# Calculated bulk modulus, elastic constant C44 and elastic constant C13 of crystals that contain gallium

The table that follows reports the bulk modulus, elastic constant C44 and elastic constant C13 of 15 crystals that contain gallium, each calculated with PBEsol in the unnamed plane-wave code.

```
crystal             bulk modulus (GPa)  C44 (GPa)  C13 (GPa)
Sc5GaN6 (P-3m1)                  214.9      121.8        100
Al4GaIr5 (P4/mmm)                245.7      117.7        195
YGa2InO6 (P-3m1)                 180.3       98.5        142
YGaCO (P6_3mc)                   156.5       88.0         99
AlGaO3 (R3)                      189.1       81.2         80
La2AlGaNi8 (P-6m2)               140.7       63.8         94
Ga2SbAsN2 (P3m1)                  89.7       44.5         42
Al2GaAs2P (P3m1)                  76.0       37.7         39
GaAg2Au (P-6m2)                  121.3       30.1         93
LiMg2GaS4 (I-42m)                 51.1       29.8         46
BaAlGa (P-6m2)                    39.8       25.0         17
AlGaInSb3 (P3m1)                  48.6       23.0         27
Al3GaIn2Sb6 (P3m1)                48.6       20.4         25
ThGa2C (R-3m)                     97.7       18.1         43
GaAlAs2 (P4/mmm)                  86.4        8.6         49
```

Among these crystals, Al4GaIr5 has the highest bulk modulus at 245.7 GPa, while BaAlGa has the lowest at 39.8 GPa. In general, the bulk modulus is higher where the elastic constant C13 is higher, although the trend is not strict. The trend does not hold for YGaCO and AlGaO3. Although the elastic constant C13 of YGaCO, 99 GPa, is higher than that of AlGaO3, 80 GPa, its bulk modulus is lower, at 156.5 GPa against 189.1 GPa. Another case that runs against the trend involves LiMg2GaS4 and Ga2SbAsN2. Although the elastic constant C13 of LiMg2GaS4 is higher (46 GPa versus 42 GPa), its bulk modulus (51.1 GPa) is lower than that of Ga2SbAsN2 (89.7 GPa). The 3 crystals that contain antimony have a mean bulk modulus of 62.3 GPa, while the others average 133.3 GPa.